## Results for films that contain silicon: work function and density of states near the Fermi level

This memo covers 16 films that contain silicon. For each, work function and density of states near the Fermi level were calculated with PBE, using CP2K. The input structures had already been relaxed using PBEsol.

| crystal | crystal structure | film | work function (eV) | DOS within 0.2 eV of the Fermi level (states/eV per atom) |
|---|---|---|---|---|
| ScHfSi(10-10) | P6_3/mmc | 4.0 Å | 3.0 | 1.50 |
| CoNiSi(010) | Pnma | 7.3 Å | 4.9 | 1.02 |
| NbSi2(001) | I4/mmm | 4.1 Å | 4.5 | 0.70 |
| Ni2SiGe(010) | Pmc2_1 | 5.6 Å | 4.4 | 0.64 |
| Ni7RuSi4(100) | C2/m | 10.1 Å | 4.3 | 0.62 |
| TaSiGe(0001) | P3_212 | 13.3 Å | 4.5 | 0.62 |
| HfTiSi4(110) | F222 | 8.4 Å | 4.2 | 0.60 |
| Hf2GaSi(100) | Pmn2_1 | 7.4 Å | 4.0 | 0.59 |
| ZrTiSi2(100) | Pmn2_1 | 5.6 Å | 4.0 | 0.54 |
| WSiGe(100) | P4/nmm | 11.4 Å | 4.8 | 0.52 |
| PdSi(010) | Pnma | 3.4 Å | 4.5 | 0.46 |
| TaNbW2Si8(010) | Cmm2 | 12.0 Å | 4.4 | 0.45 |
| Pt2SiGe(100) | Pmn2_1 | 5.4 Å | 4.8 | 0.45 |
| TaNiSi(110) | half-Heusler | 9.9 Å | 4.8 | 0.38 |
| CoNiSiGe(010) | Pmc2_1 | 17.4 Å | 4.2 | 0.36 |
| SiGe3SnPb2C(010) | Amm2 | 20.7 Å | 4.4 | 0.29 |

ScHfSi(10-10) has the highest density of states near the Fermi level in the table, at 1.50 states/eV per atom. SiGe3SnPb2C(010) has the lowest, at 0.29 states/eV per atom. No clear link between the work function and the density of states near the Fermi level appears in these results. For crystals that contain hafnium (3 of them), the average density of states near the Fermi level is 0.90 states/eV per atom. For the others it is 0.54 states/eV per atom.